# Table of change in volume per atom and distance to the site's neighbours for point defects in crystals that contain arsenic

Listed are 17 point defects in crystals that contain arsenic with their change in volume per atom and distance to the site's neighbours, all calculated with CHGNet 0.3.0 as implemented in the chgnet package.

\begin{tabular}{lrrrr}
\hline
crystal & crystal structure & defect & change in volume (\%) & mean distance to neighbours (Å) \\
\hline
AlIn6As7 & Cm & Cd-doped, cell of 28 atoms & -0.025 & 2.68 \\
Al2AsP & R3m & Se-doped, cell of 32 atoms & 0.634 & 2.60 \\
BaRh2As2 & I4/mmm & 10\% Ru & -0.133 & 2.44 \\
Al3Ga2As5 & R3m & Sn-doped, cell of 30 atoms & 1.636 & 2.65 \\
In7As4P3 & R3 & Si-doped, cell of 28 atoms & 0.065 & 2.54 \\
NiIrAs & P4/nmm & 25\% Cu & 2.766 & 2.61 \\
In3AsP2 & P3m1 & Se-doped, cell of 24 atoms & 1.750 & 2.79 \\
SrPdAs & P6\_3/mmc & Ag-doped, cell of 24 atoms & 1.127 & 2.60 \\
In5SbAs4 & I-4m2 & 10\% Sn & 0.482 & 2.69 \\
Cd2AsCl & P3m1 & 25\% Cu, −1.2\% biaxial strain in the (0001) plane & -8.490 & 2.57 \\
Tl3AsSe3 & R3m & Zn-doped, cell of 28 atoms & 2.931 & 2.43 \\
Al3BAs4 & R3m & Zn-doped, cell of 32 atoms & -0.259 & 2.45 \\
Al2In2SbAs2P & Pmm2 & 12.5\% Se & 0.165 & 2.71 \\
In5AsP4 & R3m & S-doped, cell of 40 atoms & 0.551 & 2.68 \\
BaFe2As2 & I4/mmm & Ca-doped, cell of 25 atoms & -2.021 & 3.69 \\
ZnInAsTe & R3m & Br-doped, cell of 28 atoms & 0.869 & 2.92 \\
Zn2CuAs2O8 & P-1 & 12.5\% N & -2.485 & 1.76 \\
\hline
\end{tabular}

The change in volume per atom ranges from -8.490 % for Cd2AsCl with 25% Cu to 2.931 % for Zn-doped Tl3AsSe3. Knowing the change in volume per atom of a crystal here says little about its distance to the site's neighbours.